## Lattice parameter a and elastic constant C12 computed for crystals of space group P3m1 that contain nitrogen

For 7 crystals of space group P3m1 that contain nitrogen we calculated the lattice parameter a and elastic constant C12 with PET-MAD-S 1.6, using UPET, and the results are collected in the table below.

\begin{tabular}{lrr}
\hline
crystal & a (Å) & C12 (GPa) \\
\hline
VW2CN2 & 2.853 & 180.6 \\
Ta2W2MoN5 & 2.900 & 187.9 \\
TiNbCN & 2.990 & 89.1 \\
HfNbCN & 3.096 & 158.2 \\
ZrNbCN & 3.119 & 147.7 \\
ZrHfTiN3 & 3.162 & 112.5 \\
Ga3SbPN & 3.764 & 62.0 \\
\hline
\end{tabular}

On the whole, crystals with a larger lattice parameter a tend to have a lower elastic constant C12, although the trend is not without exceptions. A counterexample is ZrNbCN, whose lattice parameter a (3.119 Å) is larger than that of TiNbCN (2.990 Å) but whose elastic constant C12 (147.7 GPa) is higher than the value for TiNbCN (89.1 GPa). Each step down the group increases the elastic constant C12, as the series TiNbCN 89.1 GPa, ZrNbCN 147.7 GPa, HfNbCN 158.2 GPa shows. Across the table, the elastic constant C12 ranges from 62.0 GPa for Ga3SbPN to 187.9 GPa for Ta2W2MoN5.